# Calculated effective hole mass and effective electron mass for crystals of space group Pm that contain oxygen

For this table I ran VASP 6.6.1 with r2SCAN on 9 crystals of space group Pm that contain oxygen and took their effective hole mass and effective electron mass from the output. The mean atomic mass I list is simply worked out from the formula of each crystal. These results don't show which of the crystals can be made. Some of them exist only on paper.

| crystal | hole mass (mₑ) | mean atomic mass (u) | electron mass (mₑ) |
|---|---|---|---|
| HfSi2GeO8 | 1.602 | 36.27 | 0.6 |
| TaNbV2O10 | 2.013 | 38.27 | 0.8 |
| ZrHfTi2O8 | 1.911 | 41.12 | 1.4 |
| Si2SnPbO8 | 2.060 | 42.51 | 0.3 |
| MgZn5Cd2O8 | 0.562 | 44.00 | 0.2 |
| Zn3CdO4 | 0.444 | 46.57 | 0.1 |
| MgZnCd2O4 | 0.594 | 47.31 | 0.2 |
| MgCd3O4 | 0.504 | 53.19 | 0.2 |
| LaLu2YO6 | 1.189 | 67.38 | 0.7 |

As far as I can see, effective electron mass and effective hole mass tend to rise together here. One case that goes against this is ZrHfTi2O8 and Si2SnPbO8: ZrHfTi2O8 has the larger effective electron mass of the two (1.4 mₑ against 0.3 mₑ), yet its effective hole mass of 1.911 mₑ is smaller than the 2.060 mₑ of Si2SnPbO8. The 4 crystals that contain cadmium have a mean effective hole mass of 0.526 mₑ. For the others it is 1.755 mₑ. Si2SnPbO8 comes out on top in effective hole mass at 2.060 mₑ, while Zn3CdO4 sits at the bottom with 0.444 mₑ.